### Results for crystals that contain thallium: maximum zone-centre phonon frequency without LO shift and density

We calculated the maximum zone-centre phonon frequency without LO shift and density of 9 crystals that contain thallium with PBEsol, using the unnamed code, and collected the results in this table. No calculation is needed for the mean atomic mass, since the formula fixes it.

```
crystal    structure  max. phonon at Γ, no LO shift (cm⁻¹)  density (g/cm³)  mean atomic mass (u)
Tl4Bi3Sb      I4/mmm                                  80.7           10.975                   196
Tl2OsBr6       Fm-3m                                 229.6            6.964                   120
NaTlPb2I6     P4/mmm                                 124.2            4.874                   140
AlTlAsP         Pmm2                                 399.7            5.657                    84
Ba2TlRuO6      Fm-3m                                 716.2            7.864                    68
YTlO3            R32                                 546.8            7.841                    68
TlAuTe2        I-4m2                                 138.0            9.537                   164
TlBiSe2         R-3m                                 144.3            8.241                   143
TlBiO3          Pbcm                                 661.3            8.881                    92
```

The maximum zone-centre phonon frequency without LO shift and the mean atomic mass mostly move in opposite directions, so a higher maximum zone-centre phonon frequency without LO shift usually means a lower mean atomic mass. TlAuTe2 doesn't follow this tendency: its maximum zone-centre phonon frequency without LO shift is higher than that of NaTlPb2I6 (138.0 cm⁻¹ against 124.2 cm⁻¹), yet its mean atomic mass is higher (164 u against 140 u). The highest maximum zone-centre phonon frequency without LO shift in the table belongs to Ba2TlRuO6, at 716.2 cm⁻¹, and the lowest maximum zone-centre phonon frequency without LO shift belongs to Tl4Bi3Sb, at 80.7 cm⁻¹. On average, the maximum zone-centre phonon frequency without LO shift is 641.4 cm⁻¹ for the 3 crystals that contain oxygen and 186.1 cm⁻¹ for the rest.